# Calculated mean nearest-neighbour distance and energy above the bulk of sheets that contain tin

The table covers 9 sheets that contain tin. Its columns give the mean nearest-neighbour distance and energy above the bulk. Every value comes from a calculation with SevenNet-l3i5+D3(BJ) in SevenNet.

| crystal | form | mean nearest-neighbour distance (Å) | energy above the bulk (J/m²) |
|---|---|---|---|
| MgSn3O4 | single layer | 2.1168 | 0.4 |
| SnO2 | single layer | 2.1218 | 0.3 |
| ZnSn5O6 | single layer | 2.1537 | 0.4 |
| SnPb3O4 | single layer | 2.2234 | 0.4 |
| PtSn2Se2S4 | single layer | 2.5177 | 0.4 |
| PtSn2Se5S | single layer | 2.5312 | 0.4 |
| PtSnTeSeS2 | single layer | 2.5403 | 0.4 |
| ZnSnSe2 | 2 layers | 2.5548 | 0.4 |
| SnSe2 | 2 layers | 2.7281 | 0.3 |

Sorting by the mean nearest-neighbour distance does not sort the energy above the bulk in any clear way. The mean nearest-neighbour distance ranges from 2.1168 Å for MgSn3O4 to 2.7281 Å for SnSe2.